### Calculation record: density and volume per atom of crystals of two elements

Listed below are 19 crystals of two elements with their density and volume per atom, calculated in CP2K at the LDA level. The calculations do not determine the mean atomic mass, which the formula gives.

\begin{tabular}{lrrrr}
\hline
crystal & structure & density (g/cm³) & volume per atom (Å³) & mean atomic mass (u) \\
\hline
SiC & C2/c & 3.326 & 10.01 & 20.0 \\
CaSi2 & R-3m & 2.560 & 20.81 & 32.1 \\
Ti2O & CdI2 type & 5.348 & 11.56 & 37.2 \\
GeC & P6\_3mc & 6.149 & 11.43 & 42.3 \\
Si5Sn & P-3m1 & 3.334 & 21.51 & 43.2 \\
SnO2 & P2\_13 & 4.373 & 19.07 & 50.2 \\
Sn3C5 & P-43m & 7.006 & 12.33 & 52.0 \\
Ga4P3 & R-3m & 5.273 & 16.73 & 53.1 \\
Ti2Ge & Fd-3m & 5.509 & 16.92 & 56.1 \\
Si7Sn9 & Cm & 4.937 & 26.59 & 79.1 \\
BiO2 & C2/c & 9.583 & 13.92 & 80.3 \\
ZrSe2 & CdI2 type & 5.817 & 23.71 & 83.1 \\
MoSe2 & R3m & 7.151 & 19.65 & 84.6 \\
GaIn & Aem2 & 6.683 & 22.93 & 92.3 \\
CdSe & P3\_121 & 6.720 & 23.64 & 95.7 \\
CuSn4 & Ccce & 7.861 & 22.75 & 107.7 \\
Ag3Sb & P-3m1 & 9.831 & 18.81 & 111.3 \\
Sb2Te3 & C2/c & 6.596 & 31.54 & 125.3 \\
LaCd & CsCl type & 7.378 & 28.28 & 125.7 \\
\hline
\end{tabular}

Crystals with a higher mean atomic mass tend to have a larger volume per atom. Ag3Sb and Si7Sn9 depart from this tendency. The mean atomic mass of Ag3Sb is higher (111.3 u against 79.1 u), but its volume per atom is smaller (18.81 Å³ against 26.59 Å³). Averaged over the 3 crystals that contain carbon, the volume per atom is 11.26 Å³. For the remaining crystals it is 21.15 Å³.